For 8 point defects in crystals that contain arsenic, the table gives the change in volume per atom and distance to the site's neighbours as calculated with PBE in VASP.

```json
[
  {"crystal": "Al2AsP", "crystal structure": "P-3m1", "defect": "Sn-doped, cell of 48 atoms", "change in volume (%)": 1.59, "mean distance to neighbours (Å)": 2.77},
  {"crystal": "GaAs", "crystal structure": "wurtzite", "defect": "Pb-doped, cell of 36 atoms", "change in volume (%)": 2.98, "mean distance to neighbours (Å)": 2.75},
  {"crystal": "GaInAs2", "crystal structure": "P-4m2", "defect": "Cd-doped, cell of 32 atoms", "change in volume (%)": 1.12, "mean distance to neighbours (Å)": 2.66},
  {"crystal": "Al5GaAs6", "crystal structure": "Pmm2", "defect": "16.7% Se", "change in volume (%)": 2.07, "mean distance to neighbours (Å)": 2.58},
  {"crystal": "Al3Ga3SbAs5", "crystal structure": "P3m1", "defect": "16.7% Ge", "change in volume (%)": 0.91, "mean distance to neighbours (Å)": 2.56},
  {"crystal": "TaNb3AsP3", "crystal structure": "Pmm2", "defect": "16.7% S", "change in volume (%)": -0.31, "mean distance to neighbours (Å)": 2.55},
  {"crystal": "Al3In2SbAs4", "crystal structure": "R3m", "defect": "Si-doped, cell of 30 atoms", "change in volume (%)": -0.69, "mean distance to neighbours (Å)": 2.47},
  {"crystal": "Ga4AsPN2", "crystal structure": "P3m1", "defect": "6.25% Cd", "change in volume (%)": 1.03, "mean distance to neighbours (Å)": 2.31}
]
```

Crystals with a larger distance to the site's neighbours mostly have a larger change in volume per atom as well. Compare TaNb3AsP3 with 16.7% S with Ga4AsPN2 with 6.25% Cd: the distance to the site's neighbours is 2.55 Å and 2.31 Å, so TaNb3AsP3 with 16.7% S has the larger distance to the site's neighbours. The change in volume per atom of TaNb3AsP3 with 16.7% S (-0.31 %) is nevertheless smaller than that of Ga4AsPN2 with 6.25% Cd (1.03 %). The change in volume per atom ranges from -0.69 % for Si-doped Al3In2SbAs4 to 2.98 % for Pb-doped GaAs.